## Minimum optical phonon frequency, maximum zone-centre phonon frequency without LO shift and mean nearest-neighbour distance in a set of crystals of space group R-3m that contain hafnium

For this part of the report we calculated the minimum optical phonon frequency, maximum zone-centre phonon frequency without LO shift and mean nearest-neighbour distance of 16 crystals of space group R-3m that contain hafnium using PET-OMat-S in UPET 0.3.1, and the results are collected in the table.

| crystal | min. optical phonon at Γ (cm⁻¹) | max. phonon at Γ, no LO shift (cm⁻¹) | mean nearest-neighbour distance (Å) |
|---|---|---|---|
| CaHfH6 | −535 | 1370.2 | 1.9925 |
| Hf5SiN8 | −53 | 818.3 | 2.0475 |
| Hf2Ti4C5 | 91 | 726.9 | 2.1273 |
| Hf2W2C3 | 41 | 659.0 | 2.2036 |
| HfNb3N4 | −31 | 520.7 | 2.2253 |
| Zr2Hf2VN5 | 79 | 551.9 | 2.2268 |
| Hf2Ta3C5 | 81 | 668.6 | 2.2595 |
| Hf7CN6 | 58 | 606.2 | 2.2670 |
| Zr3HfN4 | 97 | 511.2 | 2.2776 |
| Hf3TaC4 | 90 | 696.1 | 2.2874 |
| Hf2SiC | 117 | 565.3 | 2.4144 |
| HfVSi2 | 174 | 387.6 | 2.5389 |
| HfTaSi2 | 112 | 389.5 | 2.6040 |
| HfNbSi2 | 130 | 364.8 | 2.6077 |
| MgHf | 103 | 220.2 | 3.0551 |
| ZrHf | 62 | 108.1 | 3.1791 |

In general, the mean nearest-neighbour distance and the minimum optical phonon frequency go up together, although not in every case. One case that goes against this is Hf7CN6 compared with Hf2Ti4C5. With a mean nearest-neighbour distance of 2.2670 Å against 2.1273 Å, Hf7CN6 has the larger mean nearest-neighbour distance, but its minimum optical phonon frequency of 58 cm⁻¹ is lower than the 91 cm⁻¹ of Hf2Ti4C5. In the phonon table, a negative frequency stands for an imaginary one, which means the structure is not stable in this form.